Calculated c-axis product of resistivity and mean free path and lattice parameter a of crystals of space group P3m1 that contain nitrogen

Listed below are 6 crystals of space group P3m1 that contain nitrogen with their c-axis product of resistivity and mean free path and lattice parameter a. All values were calculated with PBE in VASP.

```
crystal   c-axis product of resistivity and mean free path (×10⁻¹⁶ Ω m²)  a (Å)
In3AsN2                                                             88.4  3.776
Ga3AsN2                                                             90.2  3.471
Al3AsN2                                                             26.3  3.321
Nb2CN                                                                5.1  3.302
ZrHf2CN2                                                            11.2  3.253
Hf2TiC2N                                                            21.3  3.203
```

Where the c-axis product of resistivity and mean free path is larger, the lattice parameter a is mostly larger too. An exception is seen with Hf2TiC2N and Nb2CN: Hf2TiC2N has the larger c-axis product of resistivity and mean free path (21.3 ×10⁻¹⁶ Ω m² against 5.1 ×10⁻¹⁶ Ω m²), yet its lattice parameter a (3.203 Å) is smaller than that of Nb2CN (3.302 Å).

When one element is exchanged for heavier members of the same group, as in Al3AsN2 26.3 ×10⁻¹⁶ Ω m², Ga3AsN2 90.2 ×10⁻¹⁶ Ω m², In3AsN2 88.4 ×10⁻¹⁶ Ω m², the c-axis product of resistivity and mean free path does not rise or fall throughout. For the 3 crystals that contain carbon, the mean c-axis product of resistivity and mean free path is 12.5 ×10⁻¹⁶ Ω m². For the remaining ones, it is 68.3 ×10⁻¹⁶ Ω m².